Calculated net spin moment per atom and volume per atom for crystals that contain platinum

Below are net spin moment per atom and volume per atom for 14 crystals that contain platinum. They come from calculations with PBE, carried out in VASP 6.6.1. The mean atomic mass column comes from the formulas, not from the calculations.

| crystal | structure | net moment per atom (μB) | volume per atom (Å³) | mean atomic mass (u) |
|---|---|---|---|---|
| Mn2CoNi12Pt | I4/mmm | 1.01 | 11.5 | 66.76 |
| Fe2Pd3Pt3 | Fmm2 | 0.99 | 14.8 | 127.02 |
| Mn3NiPdPt | Pmm2 | 2.22 | 14.3 | 87.50 |
| MnGaPt2 | Heusler | 1.04 | 15.1 | 128.71 |
| Fe3Ni5Pt2 | C2/m | 1.20 | 12.3 | 85.12 |
| Co3Pt3C | Fd-3m | 0.80 | 12.5 | 110.58 |
| GdFePt | Imma | 3.06 | 17.9 | 136.06 |
| MnPdPt2 | P4mm | 1.02 | 15.2 | 137.88 |
| FeCoPt2 | P4/mmm | 1.40 | 13.7 | 126.23 |
| Ni2Cu3PtIr3 | P31m | 0.24 | 13.2 | 119.97 |
| Mn2Fe2Pt11Ge5 | R-3m | 0.75 | 15.4 | 136.53 |
| ZrHfNi3Pt3 | P6_3/mmc | 0.00 | 14.9 | 128.88 |
| FePt3B2 | Fmm2 | 0.43 | 11.8 | 110.45 |
| Fe6Ni5Pt | P4/mmm | 1.65 | 11.8 | 68.63 |

On the whole, the volume per atom rises with the mean atomic mass: where the mean atomic mass is higher, the volume per atom is mostly larger too. The tendency does not hold for Co3Pt3C and Mn3NiPdPt. Although Co3Pt3C has the higher mean atomic mass, 110.58 u compared with 87.50 u, its volume per atom of 12.5 Å³ is smaller than the 14.3 Å³ of Mn3NiPdPt.